The values in this table are calculated effective hole mass and minimum direct gap for 6 crystals that contain molybdenum, obtained with optB88-vdW as implemented in CP2K 2026.2. Structures used here come from an earlier relaxation with PBE+D3(BJ).

```json
[
  {"crystal": "WMo3S8 (P-6m2)", "hole mass (mₑ)": 0.724, "minimum direct gap (eV)": 1.6},
  {"crystal": "WMo3S8 (Pmm2)", "hole mass (mₑ)": 0.684, "minimum direct gap (eV)": 1.5},
  {"crystal": "Mo2SeS3 (P2_1/m)", "hole mass (mₑ)": 0.770, "minimum direct gap (eV)": 1.3},
  {"crystal": "Mo4SeS7 (P3m1)", "hole mass (mₑ)": 0.963, "minimum direct gap (eV)": 1.2},
  {"crystal": "WMoTe2Se2 (P3m1)", "hole mass (mₑ)": 0.937, "minimum direct gap (eV)": 1.2},
  {"crystal": "Mo4Se7S (P3m1)", "hole mass (mₑ)": 1.077, "minimum direct gap (eV)": 1.0}
]
```

Across the table, the minimum direct gap tends to be smaller in crystals whose effective hole mass is larger. Compare WMo3S8 (P-6m2) and WMo3S8 (Pmm2): the effective hole mass is 0.724 mₑ for WMo3S8 (P-6m2) and 0.684 mₑ for WMo3S8 (Pmm2), while the minimum direct gap is 1.6 eV and 1.5 eV. So the crystal with the larger effective hole mass here has the larger minimum direct gap. At 1.077 mₑ, the effective hole mass of Mo4Se7S is the largest in the table. The smallest is that of WMo3S8 (Pmm2), at 0.684 mₑ.